## On the Debye temperature, lattice parameter a and elastic constant C11 of crystals of space group Pa-3

In the table that follows, 7 crystals of space group Pa-3 are listed together with their Debye temperature, lattice parameter a and elastic constant C11. These values were not measured but calculated, with MACE-MPA-0 in MACE.

```
crystal  elastic Debye temperature (K)  a (Å)  C11 (GPa)
PdTe2                              192   6.70         90
PdSe2                              227   6.26        101
AlSb                               248   7.63         80
AlAs                               354   7.04        104
NbO2                               467   5.13        347
HfO2                               474   5.17        413
AlP                                502   6.76        137
```

Of all the crystals listed, AlP had the highest Debye temperature and PdTe2 the lowest. Where the Debye temperature was higher, the elastic constant C11 was mostly higher too. One exception was AlSb: its Debye temperature was higher than that of PdTe2 (248 K against 192 K), yet its elastic constant C11, 80 GPa, was lower than the 90 GPa of PdTe2. The Debye temperature decreased step by step along the series AlP 502 K, AlAs 354 K, AlSb 248 K, in which one element moved down its group and nothing else changed.